GPAW was used to compute the net spin moment per atom and formation energy of 9 crystals that contain bismuth with LDA. The table collects the results. One column needs no calculation. The mean atomic mass comes straight from the formula.

| crystal | structure | mean atomic mass (u) | net moment per atom (μB) | formation energy (eV/atom) |
|---|---|---|---|---|
| ScFe2BiO6 | R3 | 46.16 | 0.599 | -2.0225 |
| MnAlBi2O6 | I4/m | 59.59 | 0.388 | -1.9572 |
| AlFeBi2O6 | I4/m | 59.68 | 0.101 | -1.8901 |
| AlRuBi2O6 | I4/m | 64.20 | 0.094 | -1.7566 |
| CoGeBi2O6 | R3 | 64.55 | 0.300 | -1.4727 |
| La2RuBiO6 | Fm-3m | 68.39 | 0.076 | -2.1481 |
| Cr2AlBi | P2_1 | 84.99 | 0.473 | 0.4972 |
| CaMn2BiSb | P3m1 | 96.14 | 0.002 | 0.0179 |
| LaMn2BiSb | P3m1 | 115.91 | 0.035 | -0.0162 |

At the top for net spin moment per atom stands ScFe2BiO6, with 0.599 μB. At the bottom stands CaMn2BiSb, with 0.002 μB. The net spin moment per atom and the mean atomic mass tend to move in opposite directions. Where the net spin moment per atom is larger, the mean atomic mass is usually lower. The tendency does not hold for Cr2AlBi and AlFeBi2O6. With 0.473 μB against 0.101 μB, Cr2AlBi has the larger net spin moment per atom, but with 84.99 u against 59.68 u, its mean atomic mass is higher.